This table collects calculated formation energy, volume per atom, Drude plasma energy and Fermi velocity for 6 crystals that contain sulfur. The calculations were carried out in VASP 6.6.1 with PBE+D3(BJ).

| crystal | structure | formation energy (eV/atom) | volume per atom (Å³) | Drude plasma energy (eV) | mean Fermi velocity (×10⁵ m/s) |
|---|---|---|---|---|---|
| NiS | P4/nmm | -0.36 | 15.561 | 4.887 | 3.36 |
| FeS | P4/nmm | -0.59 | 15.434 | 3.127 | 3.11 |
| HfTeS | P3m1 | -1.24 | 25.119 | 1.963 | 3.90 |
| CoS | P4/nmm | -0.50 | 15.005 | 4.104 | 3.05 |
| VS2 | R3m | -0.99 | 16.208 | 2.280 | 2.08 |
| PtTeS | P3m1 | -0.39 | 20.108 | 3.110 | 4.92 |

On the whole, crystals with a higher Drude plasma energy also have a higher formation energy, although the pattern is not perfect. FeS and PtTeS are a case where the tendency fails, since FeS has the higher Drude plasma energy (3.127 eV compared with 3.110 eV) but a formation energy that is lower (-0.59 eV/atom compared with -0.39 eV/atom). The Drude plasma energy is highest for NiS, at 4.887 eV, and lowest for HfTeS, at 1.963 eV.